## Results for crystals of space group Cmcm: minimum direct gaps

Below are 7 crystals of space group Cmcm with their minimum direct gaps, as calculated in VASP with r2SCAN. We relaxed the structures with rev-vdW-DF2 first and then ran the calculations on them. The mean atomic mass column is taken from the formula rather than from the calculations.

| crystal | mean atomic mass (u) | minimum direct gap (eV) |
|---|---|---|
| PbTe | 167 | 1.300 |
| PbSe | 143 | 1.133 |
| PbS | 120 | 1.439 |
| SnSe | 99 | 0.549 |
| SnS | 75 | 0.867 |
| MoO3 | 36 | 1.189 |
| ZrH4 | 19 | 2.016 |

In terms of minimum direct gap, SnSe sits at the low end with 0.549 eV and ZrH4 at the high end with 2.016 eV. The mean atomic mass and the minimum direct gap show no obvious trend against each other in this set. Here is a series where one element moves down its group: PbS 1.439 eV, PbSe 1.133 eV, PbTe 1.300 eV. The minimum direct gap goes up at some steps and down at others.